The table below lists the minimum direct gap and ionisation energy of 10 films with (100) faces. I calculated all values with rSCAN in GPAW. The atomic positions and cells had been relaxed with PBEsol before I ran these calculations.

```
crystal,crystal structure,film,minimum direct gap (eV),ionisation energy (eV)
BaCu2S2(100),I4/mmm,3.9 Å,0.58,2.222
BaLiTeF(100),P4/nmm,6.7 Å,1.99,4.063
SiGe(100),Iba2,"6.8 Å, H-capped",1.06,4.433
CuAsS(100),Pnma,11.3 Å,0.40,4.508
GaInTeS(100),Pmn2_1,8.2 Å,0.90,5.637
GaAlP2(100),Pmn2_1,7.7 Å,2.18,6.047
Zn3Se2S(100),Cmc2_1,17.6 Å,2.52,6.172
CsSrBr3(100),Pnma,8.4 Å,4.84,6.895
LiSbBr2F2(100),Pmn2_1,7.8 Å,3.52,7.001
TiO2(100),P4_2/mnm,9.2 Å,2.83,8.147
```

If I sort the table by ionisation energy, TiO2(100) comes out on top at 8.147 eV and BaCu2S2(100) at the bottom at 2.222 eV. The ionisation energy and the minimum direct gap largely move in step: the higher the one, the larger the other, as a rule. CuAsS(100) and BaLiTeF(100) break the pattern. With 4.508 eV, CuAsS(100) has the higher ionisation energy (against 4.063 eV for BaLiTeF(100)), while its minimum direct gap of 0.40 eV is smaller than the 1.99 eV of BaLiTeF(100).